This table lists the band gap, mean nearest-neighbour distance and electron affinity of 7 films with (11-20) faces. All values were calculated with r2SCAN+D3(BJ)-ATM in the unnamed plane-wave code.

```
crystal,crystal structure,film,band gap (eV),mean nearest-neighbour distance (Å),electron affinity (eV)
BP(11-20),R-3m,9.7 Å,0.60,1.8192,4.9
MgZn2O3(11-20),P3m1,4.9 Å,2.35,1.8835,3.4
RbBrO3(11-20),R3m,12.3 Å,4.55,1.9170,2.3
Ga2BSbAs2(11-20),P3m1,5.8 Å,0.23,2.2671,4.9
GaIn4P5(11-20),R3m,4.1 Å,2.09,2.4269,3.6
Ca2NCl(11-20),R-3m,9.0 Å,1.42,2.4324,1.5
In4CdSb4S(11-20),R3m,6.8 Å,0.66,2.7183,4.3
```

The band gap and the electron affinity mostly move in opposite directions here. Where the band gap is larger, the electron affinity is usually smaller. MgZn2O3(11-20) and Ca2NCl(11-20) break the pattern. MgZn2O3(11-20) has the larger band gap, at 2.35 eV against 1.42 eV. Its electron affinity, 3.4 eV, is larger than the 1.5 eV of Ca2NCl(11-20). The largest band gap belongs to RbBrO3(11-20) (4.55 eV). The smallest band gap belongs to Ga2BSbAs2(11-20) (0.23 eV).